Computed ionisation energy, minimum direct gap and electron affinity of films that contain hydrogen

Below are the ionisation energy, minimum direct gap and electron affinity of 9 films that contain hydrogen. None of these numbers are measured. They come from LDA calculations done in VASP 6.6.1. For the structures themselves, a relaxation with PBEsol was done first, and these calculations start from it.

```
crystal          crystal structure                     film  ionisation energy (eV)  minimum direct gap (eV)  electron affinity (eV)
CaH2(110)                 fluorite                   11.4 Å                   3.033                    0.378                   2.655
BaTlSiH(11-20)                P3m1                    9.0 Å                   3.948                    0.638                   3.549
Sr2Ca2H7F(010)                   –   14 Å, F at the surface                   4.018                    2.685                   1.333
SrCaH4(010)                 Pmc2_1                   20.8 Å                   4.060                    2.700                   1.415
Rb4HCl3(110)                P4/mmm                   16.1 Å                   4.120                    2.979                   1.348
SrCdSnH2(11-20)               P3m1                   14.2 Å                   4.338                    0.652                   4.103
CuH(11-20)                wurtzite                    4.2 Å                   4.918                    0.807                   4.110
Sr2Ca2H7Cl(010)                  –  14 Å, Cl at the surface                   5.614                    3.124                   2.779
Sr2Ca2H7Br(010)                  –  14 Å, Br at the surface                   5.962                    3.085                   3.103
```

The largest minimum direct gap in the table belongs to Sr2Ca2H7Cl(010) (3.124 eV), and the smallest to CaH2(110) (0.378 eV). In most cases, a crystal whose ionisation energy is higher also has a minimum direct gap that is larger. SrCdSnH2(11-20) and Sr2Ca2H7F(010) are a case where the trend breaks. Although SrCdSnH2(11-20) has the higher ionisation energy, at 4.338 eV versus 4.018 eV, its minimum direct gap is smaller, at 0.652 eV versus 2.685 eV. The ionisation energy is almost identical for BaTlSiH(11-20) (3.948 eV) and Sr2Ca2H7F(010) (4.018 eV), while the minimum direct gap is quite different: 0.638 eV against 2.685 eV.